Calculated formation energy, volume per atom and density for crystals of space group P6/mmm

For 15 crystals of space group P6/mmm, we calculated the formation energy, volume per atom and density with PBEsol in SIESTA 5.4.2, and the results are gathered in the table below. Unlike the other columns, the mean atomic mass needs no calculation of the crystal. The formula fixes it.

| crystal | formation energy (eV/atom) | volume per atom (Å³) | density (g/cm³) | mean atomic mass (u) |
|---|---|---|---|---|
| BaC2 | 1.105 | 12.274 | 7.28 | 53.8 |
| LiInC12 | 0.170 | 11.428 | 2.76 | 19.0 |
| SrCu5 | −0.024 | 15.326 | 7.32 | 67.6 |
| CaNi5 | −0.068 | 13.121 | 7.04 | 55.6 |
| WS3 | −0.131 | 27.118 | 4.29 | 70.0 |
| YV6Sn6 | −0.268 | 18.220 | 7.76 | 85.1 |
| CaCd2 | −0.347 | 24.695 | 5.94 | 88.3 |
| BaAu5 | −0.414 | 21.519 | 14.43 | 187.0 |
| YPt5 | −0.638 | 17.730 | 16.61 | 177.4 |
| BaAu2 | −0.649 | 27.373 | 10.74 | 177.1 |
| NaSb3O9 | −1.026 | 14.877 | 4.57 | 40.9 |
| TiB2 | −1.159 | 8.432 | 4.56 | 23.2 |
| ScH2Cl | −1.179 | 12.982 | 2.64 | 20.6 |
| LuH2Cl | −1.218 | 14.829 | 5.95 | 53.1 |
| NaW3O9 | −2.327 | 13.833 | 6.63 | 55.3 |

There is a general tendency for the mean atomic mass to be higher in crystals whose volume per atom is larger. Compare WS3 with YPt5. Although the volume per atom of WS3 (27.118 Å³) is larger than that of YPt5 (17.730 Å³), the mean atomic mass of WS3 (70.0 u) is lower than that of YPt5 (177.4 u). Although WS3 and BaAu2 share nearly the same volume per atom, 27.118 Å³ and 27.373 Å³, they differ clearly in mean atomic mass, which is 70.0 u for WS3 and 177.1 u for BaAu2.